### Calculated distance to the site's neighbours, substitution energy, change in volume per atom and maximum gap near the Fermi level for carbon-doped crystals

The table lists the distance to the site's neighbours, substitution energy, change in volume per atom and maximum gap near the Fermi level of 8 carbon-doped crystals. All values were calculated with r2SCAN in the unnamed code.

```
crystal     crystal structure                     defect  mean distance to neighbours (Å)  substitution energy (eV)  change in volume (%)  max. gap near the Fermi level (eV)
YN                   P6_3/mmc  C-doped, cell of 48 atoms                             2.43                       4.1                 0.549                                0.52
YSc2InN4                I-4m2  C-doped, cell of 32 atoms                             2.34                       3.9                 0.721                                0.58
Sc4InN5                  C2/m  C-doped, cell of 30 atoms                             2.29                       4.2                 0.824                                0.81
Sc2GaIn2N5                R3m  C-doped, cell of 40 atoms                             2.28                       3.7                 0.632                                1.09
Sc4AlN5                  I4/m  C-doped, cell of 30 atoms                             2.20                       4.1                 0.904                                0.51
GaN               zinc blende  C-doped, cell of 32 atoms                             1.95                       3.6                 0.719                                2.04
Ge3As4                   P31c  C-doped, cell of 28 atoms                             1.95                       2.5                -3.003                                0.23
Ge3N4                   I-43d  C-doped, cell of 28 atoms                             1.91                       2.2                 1.081                                1.62
```

The substitution energy is highest for C-doped Sc4InN5, 4.2 eV, and lowest for C-doped Ge3N4, 2.2 eV. There is a positive tendency. Where the substitution energy is higher, the distance to the site's neighbours is mostly larger too. Not every pair fits. For C-doped Sc4InN5 the substitution energy is 4.2 eV and the distance to the site's neighbours is 2.29 Å. For C-doped YN they are 4.1 eV and 2.43 Å. The distance to the site's neighbours of C-doped Sc4InN5 is smaller, although its substitution energy is higher. Split the table. The 4 crystals that contain scandium average 4.0 eV in substitution energy. The others average 3.1 eV.

Defect energies here are for neutral defects. Atoms are exchanged with the pure elements.